### Calculated mean nearest-neighbour distance and band gap of crystals of space group Cm

Here are the mean nearest-neighbour distance and band gap I calculated for 9 crystals of space group Cm, using r2SCAN as implemented in VASP. I included the mean atomic mass, though it comes from the formula alone and not from the calculations.

```
crystal,mean atomic mass (u),mean nearest-neighbour distance (Å),band gap (eV)
Si7SnC8,25.7,1.8922,1.969
Cd5PbSe3S3,91.9,2.5933,1.191
Zn3HgTe4,113.4,2.6719,1.016
Ga2In2SbAsP2,78.5,2.4700,0.171
Si7GeSn2C2,44.2,2.1378,0.000
Si5Ge3SnC3,42.8,2.0449,0.000
AlIn2BAs4,70.9,2.3270,0.000
Si3Ge7C2,51.4,2.1906,0.000
Si4Ge4SnPb3,95.3,2.4870,0.000
```

The mean nearest-neighbour distance follows the mean atomic mass fairly well, in the sense that crystals whose mean atomic mass is higher mostly have a larger mean nearest-neighbour distance too. Not every pair fits, though. Si4Ge4SnPb3 has a mean atomic mass of 95.3 u and Cd5PbSe3S3 one of 91.9 u, so Si4Ge4SnPb3 is the one with the higher mean atomic mass, and still its mean nearest-neighbour distance of 2.4870 Å is smaller than the 2.5933 Å of Cd5PbSe3S3. Zn3HgTe4 comes out with the largest mean nearest-neighbour distance in the table (2.6719 Å), and Si7SnC8 with the smallest mean nearest-neighbour distance (1.8922 Å).